Density, formation energy and mean nearest-neighbour distance computed for crystals that contain carbon

What follows are calculated density, formation energy and mean nearest-neighbour distance for 11 crystals that contain carbon. I did the calculations in VASP 6.6.1 at the SCAN level. The column with the mean atomic mass is taken from the formula, not from the calculations.

```
crystal	density (g/cm³)	formation energy (eV/atom)	mean atomic mass (u)	mean nearest-neighbour distance (Å)
Si5C (I-4m2)	2.6	0.23	25.41	2.1642
Si2C (I4_1/amd)	2.9	0.18	22.73	1.9407
Si5C3 (P-43m)	2.9	0.13	22.06	1.9872
Si3GeSnC3 (C2)	4.7	0.26	38.95	1.9866
Si2Ge3SnPbC (Pm)	5.6	0.32	76.50	2.2369
Hf2Si3C5 (P3m1)	6.7	-0.22	50.13	1.9483
HfSiC2 (P3m1)	7.4	-0.19	57.65	1.9429
NbC (WC type)	7.4	-0.13	52.46	2.2832
GePb2C (P3m1)	8.3	1.00	124.76	2.4631
HfTiC2 (R-3m)	9.3	-1.03	62.59	2.2222
Zr3Al2W3C4 (P3m1)	9.4	-0.45	77.27	2.2846
```

The spread in mean nearest-neighbour distance is set by GePb2C, at 2.4631 Å, and Si2C, at 1.9407 Å. I see a general trend: a larger mean nearest-neighbour distance usually comes with a higher mean atomic mass. Compare Si5C with HfSiC2. The mean nearest-neighbour distance of Si5C is 2.1642 Å, that of HfSiC2 1.9429 Å, but the mean atomic mass of Si5C, 25.41 u, is lower than that of HfSiC2, 57.65 u.